For 8 crystals that contain yttrium, the band gap and effective electron mass were computed with PW91 in VASP 6.6.1. The table shows them. The geometries come from a prior relaxation with PBE.

```
crystal	band gap (eV)	electron mass (mₑ)
YNbO4 (P2_1)	2.89	1.998
La2YScO6 (R3)	4.37	1.732
YTaO4 (P2_1)	3.14	1.596
LuYO3 (I4/mcm)	2.65	1.101
LaY2ScO6 (R3)	4.31	0.989
LuYSc2O6 (P4/mmm)	2.50	0.544
LuYGa2O6 (P4/mmm)	2.87	0.505
CsYSO (Pmm2)	1.50	0.450
```

Crystals with a larger effective electron mass mostly have a larger band gap as well, though not without exceptions. YNbO4 and LaY2ScO6 go against this. The effective electron mass of YNbO4 is larger (1.998 mₑ against 0.989 mₑ), but its band gap is smaller (2.89 eV against 4.31 eV). Split the table by whether the crystals contain lutetium: the 3 that do average 0.717 mₑ in effective electron mass, the others 1.353 mₑ.